**Computed Young's modulus, Debye temperature and band gap, crystals of space group P-4m2**

For 16 crystals of space group P-4m2, Young's modulus, Debye temperature and band gap were calculated with r2SCAN, using the unnamed plane-wave code. The results are collected below.

| crystal | Young's modulus (GPa) | elastic Debye temperature (K) | band gap (eV) |
|---|---|---|---|
| NbV5Ni2 | 251 | 511.3 | 0.00 |
| GaAlP2 | 136 | 496.3 | 1.88 |
| Ge3C | 187 | 474.9 | 0.00 |
| SiGe3 | 143 | 420.3 | 0.56 |
| Ti2NiPtGe2 | 203 | 400.2 | 0.44 |
| Ti2Pt2SiGe | 191 | 357.4 | 1.07 |
| Gd2O3 | 122 | 329.5 | 1.65 |
| In2PN | 103 | 322.0 | 0.00 |
| Lu2O3 | 130 | 318.1 | 1.58 |
| Ga3CuAs2Se2 | 98 | 314.4 | 0.30 |
| Ga2SbAs | 98 | 302.5 | 0.26 |
| Sc2Au2GeSn | 126 | 282.6 | 0.29 |
| In2AsN | 89 | 279.5 | 0.00 |
| Cu2BrCl | 30 | 181.6 | 0.94 |
| HgZnTe2 | 48 | 172.9 | 0.47 |
| HgCdTe2 | 37 | 146.8 | 0.28 |

NbV5Ni2 has the highest Young's modulus in the table (251 GPa), and Cu2BrCl has the lowest Young's modulus (30 GPa). For most crystals, the higher the Debye temperature, the higher the Young's modulus. GaAlP2 and Ti2NiPtGe2 go against this. GaAlP2 has the higher Debye temperature (496.3 K against 400.2 K), yet its Young's modulus, 136 GPa, is lower than that of Ti2NiPtGe2, 203 GPa. A mean Young's modulus of 170 GPa holds for the 5 crystals that contain germanium. The rest average 104 GPa.